Films that contain gallium: band gap, ionisation energy and electron affinity

For 9 films that contain gallium, band gap, ionisation energy and electron affinity were calculated with LDA, using CP2K 2026.2. The table gives the results. Geometries were taken from PBE relaxations done before these calculations.

| crystal | crystal structure | film | band gap (eV) | ionisation energy (eV) | electron affinity (eV) |
|---|---|---|---|---|---|
| ScGaN2(11-20) | P3m1 | 10.2 Å | 1.823 | 4.7 | 2.834 |
| AlGaPN(11-20) | P3m1 | 3.5 Å | 2.310 | 5.7 | 3.366 |
| Ga2In3As4P(100) | Imm2 | 4.2 Å | 1.150 | 5.2 | 4.055 |
| Ga5As2P3(11-20) | R3m | 7.9 Å | 1.114 | 5.3 | 4.183 |
| Al3Ga3Bi2SbAs3(010) | Cm | 19.2 Å | 0.297 | 4.5 | 4.188 |
| Al2Ga3P5(100) | I-4m2 | 7.8 Å | 1.237 | 5.6 | 4.410 |
| Al3Ga2As5(11-20) | R3m | 6.1 Å | 0.316 | 5.3 | 4.975 |
| AlGaIn2N4(11-20) | P3m1 | 5.1 Å | 0.527 | 5.5 | 4.992 |
| Ga5AsP4(100) | Imm2 | 5.9 Å | 0.389 | 5.5 | 5.073 |

Electron affinity and band gap tend to move in opposite directions. A larger electron affinity usually comes with a smaller band gap. The tendency does not always hold. For AlGaIn2N4(11-20), the electron affinity is larger than for Al3Ga3Bi2SbAs3(010) (4.992 eV against 4.188 eV), and still its band gap is larger (0.527 eV against 0.297 eV).